# Transverse speed of sound and mean nearest-neighbour distance for a set of crystals that contain tellurium

The table below lists the transverse speed of sound and mean nearest-neighbour distance of 8 crystals that contain tellurium, calculated with PET-MAD-S 1.6 in UPET.

```
crystal     structure  transverse speed of sound (km/s)  mean nearest-neighbour distance (Å)
GaCuTe2      I4_1/amd                              2.03                                 2.77
MgZn4Te5        I-4m2                              2.03                                 2.66
Zn3HgTe3Se         Cm                              1.84                                 2.59
Zn3Cd4Te7        Imm2                              1.72                                 2.72
La2BiTe      I4_1/amd                              1.72                                 3.28
CdHg4Te4S          Cm                              1.32                                 2.73
CdHg4Te4Se         P1                              1.29                                 2.76
Cd5PbTeSe5         Cm                              1.11                                 2.69
```

I don't see a clear connection between the transverse speed of sound and the mean nearest-neighbour distance in these results. La2BiTe has the largest mean nearest-neighbour distance in the table, 3.28 Å, and Zn3HgTe3Se the smallest, 2.59 Å.